FLEUR MaX-R8.1 was used to compute the maximum atomic spin moments of 11 crystals of three elements with PBEsol+U. The table collects the results. These calculations start from structures that were already relaxed with PBEsol. The mean atomic mass is bookkeeping. It follows from the formula of each crystal.

| crystal | structure | mean atomic mass (u) | max. spin moment of an atom (μB) |
|---|---|---|---|
| Rb2MnF4 | I4/mmm | 43 | 4.42 |
| Na2MnF4 | I4/mmm | 25 | 4.41 |
| NaFeO2 | C2/m | 28 | 4.13 |
| CrAuS2 | R-3m | 78 | 2.92 |
| LiCrS2 | C2/m | 31 | 2.81 |
| MnCdO3 | I4/mcm | 43 | 2.76 |
| CdCoF4 | Cmmm | 41 | 2.72 |
| CaMnO3 | I4/mcm | 29 | 2.70 |
| NaCrO2 | C2/m | 27 | 2.66 |
| Al2CoO4 | spinel | 25 | 2.60 |
| ZnNi3O4 | R-3m | 38 | 1.70 |

The maximum atomic spin moment ranges from 1.70 μB for ZnNi3O4 up to 4.42 μB for Rb2MnF4. Does the maximum atomic spin moment follow the mean atomic mass here? Not in any clear way. On average, the maximum atomic spin moment is 3.85 μB for the 3 crystals that contain fluorine, and 2.79 μB for the others.